Below you will find 8 point defects in crystals that contain arsenic. Their distance to the site's neighbours and change in volume per atom were computed with PET-OMat-S in UPET.

| crystal | crystal structure | defect | mean distance to neighbours (Å) | change in volume (%) |
|---|---|---|---|---|
| In5As4P | I-4 | 25% Te | 2.951 | 7.5 |
| Li2Fe2AsP | P4mm | 6.25% Mg | 2.776 | 0.3 |
| AlIn2Sb2As | P3m1 | 25% Cd | 2.741 | -0.6 |
| Al2GaAs3 | P3m1 | Te-doped, cell of 24 atoms | 2.707 | 2.4 |
| Ga2InAs3 | Cm | 12.5% Sn, +0.8% biaxial strain in the (10-10) plane | 2.667 | 1.7 |
| AlIn4As5 | R3m | 20% Si | 2.655 | -0.9 |
| Mg3SbAs | Pm | Si-doped, cell of 30 atoms | 2.646 | -0.3 |
| Ga3In3Sb2As4 | P3m1 | Ge-doped, cell of 36 atoms | 2.478 | -1.4 |

The largest distance to the site's neighbours in the table belongs to In5As4P with 25% Te (2.951 Å). The smallest distance to the site's neighbours belongs to Ge-doped Ga3In3Sb2As4 (2.478 Å). Crystals with a larger change in volume per atom tend to have a larger distance to the site's neighbours as well, though not in every case. The tendency does not hold for Te-doped Al2GaAs3 and Li2Fe2AsP with 6.25% Mg. The change in volume per atom of Te-doped Al2GaAs3 is 2.4 % and that of Li2Fe2AsP with 6.25% Mg is 0.3 %, but the distance to the site's neighbours of Te-doped Al2GaAs3 (2.707 Å) is smaller than that of Li2Fe2AsP with 6.25% Mg (2.776 Å). We see the same kind of exception with Ga2InAs3 with 12.5% Sn and AlIn2Sb2As with 25% Cd. With 1.7 %, Ga2InAs3 with 12.5% Sn has a larger change in volume per atom than AlIn2Sb2As with 25% Cd at -0.6 %, but Ga2InAs3 with 12.5% Sn has a distance to the site's neighbours of 2.667 Å, which is smaller than the 2.741 Å found for AlIn2Sb2As with 25% Cd. Taking only the 3 crystals that contain gallium, the mean distance to the site's neighbours comes to 2.617 Å. The rest of the table gives 2.754 Å.